Band gaps across crystals of space group I4/mmm that contain lead, calculated values

The table below lists the band gaps of 8 crystals of space group I4/mmm that contain lead, which I calculated with PBEsol in GPAW 26.7.0. Structural relaxation was done separately, with PBE, before the calculations reported here. Mean atomic mass is fixed by the formula, so it is not a result of these calculations.

| crystal | mean atomic mass (u) | band gap (eV) |
|---|---|---|
| Ba2PbO4 | 78.0 | 1.21 |
| AlPb2 | 147.1 | 0.00 |
| SiGe2SnPb8 | 162.5 | 0.00 |
| Pb3SeS2 | 127.4 | 0.38 |
| ZnPb2Se3 | 119.4 | 0.00 |
| CaPb2Cl6 | 74.1 | 2.21 |
| ZnPb2Te3 | 143.8 | 0.00 |
| BaSr2Hf4PbO12 | 71.3 | 3.35 |

I see a tendency for the mean atomic mass to run against the band gap: where the band gap is larger, the mean atomic mass is mostly lower. One exception is Pb3SeS2: its band gap is larger than that of ZnPb2Se3 (0.38 eV against 0.00 eV), yet its mean atomic mass is higher (127.4 u against 119.4 u).